For 11 films with (110) faces, the surface energy, electron affinity, minimum direct gap and ionisation energy were calculated with PBEsol in VASP. The values are given below.

| crystal | crystal structure | film | surface energy (J/m²) | electron affinity (eV) | minimum direct gap (eV) | ionisation energy (eV) |
|---|---|---|---|---|---|---|
| CsF(110) | rock salt | 17.1 Å | 0.264 | 0.7 | 4.458 | 5.2 |
| NaC(110) | I4_1/acd | 4.7 Å | 0.408 | 0.8 | 3.833 | 4.6 |
| CsCl(110) | rock salt | 9.7 Å | 0.198 | 1.2 | 4.348 | 5.5 |
| CsKSe(110) | half-Heusler | 8.5 Å | 0.200 | 1.8 | 1.682 | 3.4 |
| Sr2SnO4(110) | Cmce | 7.8 Å | 1.111 | 2.6 | 2.514 | 5.0 |
| MgSe(110) | zinc blende | 10.5 Å | 0.508 | 3.5 | 2.711 | 6.2 |
| ZnTe(110) | zinc blende | 19.3 Å | 0.340 | 3.6 | 1.524 | 5.1 |
| Pb5TeS4(110) | I4/m | 20.1 Å | 0.350 | 3.7 | 0.563 | 4.3 |
| CdS(110) | zinc blende | 14.4 Å | 0.429 | 4.6 | 1.405 | 6.0 |
| BN(110) | zinc blende | 3.8 Å | 3.421 | 5.9 | 0.570 | 6.3 |
| TiO2(110) | rutile | 9.7 Å | 0.852 | 6.0 | 1.404 | 7.4 |

A larger electron affinity tends to go with a smaller minimum direct gap, though not in every case. MgSe(110) and CsKSe(110) run against this. MgSe(110) has the larger electron affinity (3.5 eV against 1.8 eV), but its minimum direct gap, 2.711 eV, is larger than the 1.682 eV of CsKSe(110). An exception is also observed between TiO2(110) and Pb5TeS4(110). With electron affinity values of 6.0 eV and 3.7 eV, the larger electron affinity belongs to TiO2(110). However, the minimum direct gap of TiO2(110) (1.404 eV) is larger than that of Pb5TeS4(110) (0.563 eV). Mean minimum direct gap: 3.496 eV for the 3 crystals that contain caesium, 1.815 eV for all others. The minimum direct gap ranges from 0.563 eV for Pb5TeS4(110) to 4.458 eV for CsF(110).